## Calculated defect formation energy and maximum shift of a host atom for niobium vacancies in crystals that contain carbon

The defect formation energy and maximum shift of a host atom given below were computed for 13 niobium vacancies in crystals that contain carbon at the PBEsol level, with the unnamed plane-wave code used for all runs.

```
crystal      crystal structure                                                                defect  defect formation energy (eV)  max. shift of a host atom (Å)
Nb5CN4                    I4/m                    Nb vacancy (next to 1 C and 5 N), cell of 29 atoms                           1.3                           0.16
Zr2Nb3SiCN3                 Cm                            Nb vacancy (5-fold site), cell of 29 atoms                           1.7                           0.34
TaNb2C3                   P2/m                            Nb vacancy (site 3 of 3), cell of 23 atoms                           5.0                           0.07
Nb2C                 CdI2 type  Nb vacancy, −1% biaxial strain in the (0001) plane, cell of 26 atoms                           5.0                           0.06
TiNbCN                     R3m                                          Nb vacancy, cell of 27 atoms                           3.8                           0.13
HfTaNb2C4                 P4mm                            Nb vacancy (site 1 of 2), cell of 31 atoms                           5.2                           0.07
Ti3Nb2CN4                   Cm                    Nb vacancy (next to 2 C and 4 N), cell of 29 atoms                           2.8                           0.12
Nb2CO                     Imm2                    Nb vacancy (next to 4 C and 2 O), cell of 35 atoms                           4.1                           0.13
Nb10Si6C                 P-31m                            Nb vacancy (site 3 of 3), cell of 33 atoms                           3.9                           0.12
Nb4C3                     R-3m                            Nb vacancy (3-fold site), cell of 27 atoms                           4.3                           0.11
TaNbC2                    R-3m                                          Nb vacancy, cell of 27 atoms                           4.5                           0.10
NbVC2                    P-6m2                                          Nb vacancy, cell of 35 atoms                           4.1                           0.26
TiTaNb2C4                 P2/m                            Nb vacancy (site 1 of 2), cell of 31 atoms                           5.7                           0.07
```

Of all entries, the Nb vacancy in TiTaNb2C4 has the highest defect formation energy, at 5.7 eV, while the Nb vacancy in Nb5CN4 has the lowest defect formation energy, at 1.3 eV. Where a crystal has a higher defect formation energy than another, its maximum shift of a host atom is in most cases smaller. An exception is found for the Nb vacancy in NbVC2 and the Nb vacancy in Ti3Nb2CN4: the Nb vacancy in NbVC2 has the higher defect formation energy of the two (4.1 eV against 2.8 eV), yet its maximum shift of a host atom is larger (0.26 Å against 0.12 Å). The 4 crystals that contain nitrogen have a mean defect formation energy of 2.4 eV. For the remaining crystals it is 4.6 eV.